This brief covers 9 crystals of space group Cc. Their Poisson's ratio, density and transverse speed of sound were calculated with MACE-MPA-0, run in MACE.

```
crystal,Poisson's ratio,density (g/cm³),transverse speed of sound (km/s)
GaSbSe3,0.2905,4.74,1.37
ScBS2O,0.2984,3.00,3.79
Al2Ga2CO4,0.2813,3.76,3.61
Ca2MgS3,0.3874,1.95,2.31
Ca2MgSe3,0.4066,2.89,1.54
GeSe4C,0.2770,3.87,1.32
ScBSO2,0.3293,3.14,3.78
Ca2MgTe3,0.3791,3.27,1.56
Si3GeSn2N8,0.3117,4.62,3.81
```

The highest density belongs to GaSbSe3 and the lowest density to Ca2MgS3. The density and the Poisson's ratio broadly run in opposite directions: crystals with a higher density generally have a lower Poisson's ratio. For GaSbSe3 and GeSe4C the order is different: GaSbSe3 has the higher density (4.74 g/cm³ versus 3.87 g/cm³), while its Poisson's ratio (0.2905) is higher than that of GeSe4C (0.2770). Of the entries, 3 contain sulfur. Their mean density is 2.70 g/cm³, compared with 3.86 g/cm³ for the others.